# Computed volume per atom and density of crystals that contain sulfur

This table covers 10 crystals that contain sulfur. Its columns show the volume per atom and density. Each value is the result of a calculation with r2SCAN, done in the unnamed code.

```json
[
  {"crystal": "ScBS3", "structure": "R-3c", "volume per atom (Å³)": 19.2, "density (g/cm³)": 2.6},
  {"crystal": "Mg2CdS3", "structure": "Cc", "volume per atom (Å³)": 23.5, "density (g/cm³)": 3.0},
  {"crystal": "Ti2NiS4", "structure": "C2/m", "volume per atom (Å³)": 16.0, "density (g/cm³)": 4.2},
  {"crystal": "ZnCdGeS4", "structure": "Imma", "volume per atom (Å³)": 20.3, "density (g/cm³)": 4.4},
  {"crystal": "Sn4Te2SeS5", "structure": "Cm", "volume per atom (Å³)": 26.9, "density (g/cm³)": 5.0},
  {"crystal": "La4MnS6O", "structure": "P6_3mc", "volume per atom (Å³)": 22.4, "density (g/cm³)": 5.1},
  {"crystal": "In4SeS5", "structure": "C2", "volume per atom (Å³)": 22.9, "density (g/cm³)": 5.1},
  {"crystal": "BaTiSO2", "structure": "P4/mmm", "volume per atom (Å³)": 16.2, "density (g/cm³)": 5.1},
  {"crystal": "Cd4Te3S", "structure": "P-43m", "volume per atom (Å³)": 32.6, "density (g/cm³)": 5.5},
  {"crystal": "NiWS4", "structure": "P2/c", "volume per atom (Å³)": 16.6, "density (g/cm³)": 6.2}
]
```

The volume per atom and the density vary here without a clear connection. Density is mass per volume, and this holds atom by atom too. It is the mean atomic mass over the volume per atom. In u and Å³, multiplying by 1.6605 gives g/cm³.